The volume per atom and estimated Vickers hardness of 19 crystals of four elements were determined by PET-MAD-S 1.6 calculations in UPET and are presented below.

```
crystal	structure	volume per atom (Å³)	estimated Vickers hardness (GPa)
Al3GaIn2N6	P3m1	12.2	13.59
Al2GaIn2N5	Cm	12.5	14.11
Al5GaP2N4	P3m1	13.2	11.27
AlGaB2As4	P-42m	18.0	10.04
Ga2InB2As5	I-4m2	19.8	7.97
Si4Ge4SnC	Cm	19.8	8.26
Al5GaAs3P3	Cm	21.7	6.53
AlGa2As2P	P1	22.0	6.42
Al6SbAs3P2	P3m1	23.1	5.82
Al6InAs6P	Imm2	23.3	5.83
Al2Ga2SbAs3	Amm2	24.4	5.47
AlGa3Sb2As2	Pmm2	25.8	5.29
GaIn5SbP5	P3m1	26.1	4.32
Al2GaBSb4	Cm	26.2	5.54
AlInBSb3	Cm	26.7	5.06
Al5GaSb4As2	Pm	27.1	4.80
Ga3InSb2As2	P3m1	27.3	4.38
In4SbAsP2	P-42m	28.5	3.81
Ga2In2Sb3P	Fmm2	29.4	4.04
```

In general, the volume per atom is smaller where the estimated Vickers hardness is higher, although the relation is not strict. One departure from the trend concerns Al2GaBSb4 and AlGa3Sb2As2: the estimated Vickers hardness of Al2GaBSb4 is higher (5.54 GPa versus 5.29 GPa), yet its volume per atom (26.2 Å³) is larger than that of AlGa3Sb2As2 (25.8 Å³). The highest estimated Vickers hardness in the table, 14.11 GPa, belongs to Al2GaIn2N5, and the lowest, 3.81 GPa, to In4SbAsP2. Averaged over the 3 crystals that contain nitrogen, the estimated Vickers hardness is 12.99 GPa. The other crystals average 5.85 GPa. It should be borne in mind that such calculations do not indicate whether every crystal listed can be made. Some are known only on paper.